The table lists the transverse speed of sound, elastic constant C33 and effective electron mass of 8 crystals of four elements. All values were calculated with PBEsol+D3 in SIESTA.

| crystal | structure | transverse speed of sound (km/s) | C33 (GPa) | electron mass (mₑ) |
|---|---|---|---|---|
| AlTlAsP | R3m | 2.330 | 119.0 | 0.03 |
| Mg2HgTe2Se | I-4m2 | 1.421 | 42.1 | 0.10 |
| MgCd3Se2S2 | P3m1 | 1.631 | 93.5 | 0.12 |
| ZnIn2SnO6 | R3 | 2.958 | 205.3 | 0.16 |
| AlGaIn2O6 | P-6m2 | 3.581 | 301.4 | 0.23 |
| Li2CdSnS4 | I-42m | 2.110 | 46.2 | 0.24 |
| Al3SbAsP | P3m1 | 3.205 | 138.2 | 0.33 |
| SiBPN4 | R3 | 5.627 | 344.2 | 1.50 |

In most cases, a higher elastic constant C33 goes with a higher transverse speed of sound. There may be exceptions. An exception is MgCd3Se2S2. Its elastic constant C33 is higher than that of Li2CdSnS4, at 93.5 GPa against 46.2 GPa. Its transverse speed of sound is lower, though, at 1.631 km/s against 2.110 km/s. The elastic constant C33 is highest for SiBPN4, at 344.2 GPa. It is lowest for Mg2HgTe2Se, at 42.1 GPa.